For this table we calculated the volume per atom, band gap and density of 7 crystals of space group I4_1/amd, using BEEF-vdW as implemented in VASP. Unlike the other columns, the mean atomic mass is worked out from the formula alone.

| crystal | volume per atom (Å³) | mean atomic mass (u) | band gap (eV) | density (g/cm³) |
|---|---|---|---|---|
| HfSiSe4 | 25.183 | 87.1 | 0.67 | 5.74 |
| LaGa2 | 24.299 | 92.8 | 0.00 | 6.34 |
| LaSi2 | 21.703 | 65.0 | 0.00 | 4.98 |
| HfSiS4 | 21.121 | 55.8 | 1.75 | 4.39 |
| BiO2 | 18.399 | 80.3 | 0.00 | 7.25 |
| TiO2 | 11.807 | 26.6 | 2.09 | 3.74 |
| HfSiO4 | 10.993 | 45.1 | 5.35 | 6.81 |

- On the whole, mean atomic mass and volume per atom rise together here: a higher mean atomic mass usually comes with a larger volume per atom.
- The trend does not hold for LaGa2 and HfSiSe4. LaGa2 has a higher mean atomic mass than HfSiSe4 (92.8 u and 87.1 u). Its volume per atom of 24.299 Å³ is still smaller than the 25.183 Å³ of HfSiSe4.
- The mean volume per atom is 13.733 Å³ for the 3 crystals that contain oxygen and 23.076 Å³ for all the others.
- At the upper end of the volume per atom range is HfSiSe4, with 25.183 Å³. At the lower end is HfSiO4, with 10.993 Å³.